# Crystals that contain hafnium: calculated maximum atomic spin moment and formation energy

The table below lists the maximum atomic spin moment and formation energy of 19 crystals that contain hafnium, which I calculated with r2SCAN in VASP 6.6.1.

| crystal | structure | max. spin moment of an atom (μB) | formation energy (eV/atom) |
|---|---|---|---|
| NaHf2FeO6 | Amm2 | 4.033 | −2.780 |
| HfTi2RuO8 | Pm | 1.493 | −2.902 |
| BaSrHfVO6 | F-43m | 1.001 | −3.358 |
| HfCoSi | half-Heusler | 0.665 | −0.553 |
| HfCoIrSi2 | Cmme | 0.467 | −0.815 |
| Hf3VO8 | Cm | 1.023 | −3.536 |
| HfVSiC | R3m | 0.833 | −0.548 |
| HfV3O8 | C222 | 1.171 | −2.890 |
| HfVMo2O8 | P-4m2 | 1.685 | −2.574 |
| HfTiBr6 | Fm-3m | 1.545 | −1.467 |
| HfCo3 | R-3m | 1.447 | −0.143 |
| HfVW2O8 | P-4m2 | 1.868 | −2.573 |
| KHf2FeO6 | Amm2 | 4.032 | −2.818 |
| ZrHf2MoO8 | P-42m | 1.671 | −3.370 |
| Hf2TaVO8 | Cmm2 | 1.830 | −3.407 |
| HfFeIr6 | Fm-3m | 3.366 | −0.412 |
| HfTi2VO8 | Imm2 | 0.990 | −3.283 |
| Hf3VO8 | P-4m2 | 1.110 | −3.476 |
| ZrHfV2O8 | P422 | 0.977 | −3.222 |

Knowing the formation energy of a crystal in this set tells me little about its maximum atomic spin moment. Averaged over the 3 crystals that contain iron, the maximum atomic spin moment is 3.810 μB, against 1.236 μB for the rest.